Calculations with vdW-DF-C09 in SIESTA 5.4.2 gave minimum direct gaps for 6 crystals of space group P4mm. The table collects the results. The structures used here come from an earlier relaxation with PBEsol. The mean atomic mass is not a calculated result. It follows from the formula.

```
crystal	minimum direct gap (eV)	mean atomic mass (u)
Ca2TaGaN4	1.093	48
Sr2TaGaN4	0.969	60
Ba2TaGaN4	0.677	73
KLaHfSnO6	3.064	57
Sr2ZrHfO6	3.699	54
TaGaPb2N4	0.833	90
```

At 3.699 eV, Sr2ZrHfO6 has the largest minimum direct gap in the table. At the other end stands Ba2TaGaN4, with 0.677 eV. The mean atomic mass and the minimum direct gap tend to move in opposite directions in this table. Compare KLaHfSnO6 with Ca2TaGaN4. The mean atomic mass of KLaHfSnO6 is higher: 57 u against 48 u. The minimum direct gap of KLaHfSnO6 is larger: 3.064 eV against 1.093 eV.